# How crystals of three elements compare in density of states near the Fermi level and volume per atom

Here are 8 crystals of three elements, each with its density of states near the Fermi level and volume per atom. The numbers come from calculations with LDA, run in SIESTA.

| crystal | structure | DOS within 0.2 eV of the Fermi level (states/eV per atom) | volume per atom (Å³) |
|---|---|---|---|
| LiMg2Pt | P6_3/mmc | 0.4 | 16.910 |
| CoPtSi2 | P2_1 | 0.4 | 12.242 |
| Hf3IrSi4 | Pm | 0.4 | 15.508 |
| TiSiGe | Fdd2 | 0.4 | 14.387 |
| Ni3PdSn4 | Pm | 0.3 | 16.500 |
| In2BiSb | P4mm | 0.2 | 28.334 |
| ZrHfC2 | P4/mmm | 0.1 | 12.239 |
| InH2F | P4/mmm | 0.1 | 14.951 |

At the top of the volume per atom scale sits In2BiSb, with 28.334 Å³. At the bottom sits ZrHfC2, with 12.239 Å³. In this table, the volume per atom and the density of states near the Fermi level show no clear relation. By volume per atom, CoPtSi2 and ZrHfC2 are close to twins, at 12.242 Å³ and 12.239 Å³. By density of states near the Fermi level, they are clearly apart, at 0.4 states/eV per atom and 0.1 states/eV per atom.